## Calculated minimum direct gap and ionisation energy for films with (10-10) faces

This entry records minimum direct gap and ionisation energy for 14 films with (10-10) faces. None of the values are measured: each comes from an r2SCAN calculation in VASP. The crystal structures had been relaxed beforehand with PBE.

\begin{tabular}{lrrrr}
\hline
crystal & crystal structure & film & minimum direct gap (eV) & ionisation energy (eV) \\
\hline
MgTe(10-10) & wurtzite & 4.0 Å & 3.4 & 6.1 \\
KAlMo2O8(10-10) & P-3m1 & 9.7 Å & 0.8 & 6.5 \\
ZnO(10-10) & wurtzite & 5.7 Å & 1.7 & 6.1 \\
LiCl(10-10) & wurtzite & 3.4 Å & 6.9 & 8.0 \\
AlN(10-10) & wurtzite & 10.8 Å & 3.2 & 5.8 \\
Zn3TeSe2(10-10) & – & 10 Å, Te at the surface & 1.5 & 5.1 \\
InN(10-10) & wurtzite & 12.4 Å & 0.4 & 5.3 \\
PbS(10-10) & P6\_3mc & 3.6 Å & 1.0 & 4.4 \\
AlIn2P3(10-10) & P-3m1 & 6.6 Å & 0.3 & 4.5 \\
BN(10-10) & wurtzite & 19.9 Å & 5.2 & 6.6 \\
CdS(10-10) & wurtzite & 14.6 Å & 1.7 & 6.2 \\
Li3Al2GaO6(10-10) & P31m & 13.9 Å & 2.3 & 6.2 \\
SiGe3(10-10) & P6\_3mc & 10.4 Å, H-capped & 1.1 & 4.6 \\
K2PtF6(10-10) & P-3m1 & 20.4 Å & 2.9 & 6.3 \\
\hline
\end{tabular}

- By and large, the ionisation energy rises with the minimum direct gap. Crystals whose minimum direct gap is larger tend to have an ionisation energy that is higher.
- Compare AlN(10-10) and KAlMo2O8(10-10). Although AlN(10-10) has the larger minimum direct gap (3.2 eV, with 0.8 eV for KAlMo2O8(10-10)), its ionisation energy is lower, at 5.8 eV against 6.5 eV.
- The highest ionisation energy in the table belongs to LiCl(10-10) (8.0 eV), and the lowest to PbS(10-10) (4.4 eV).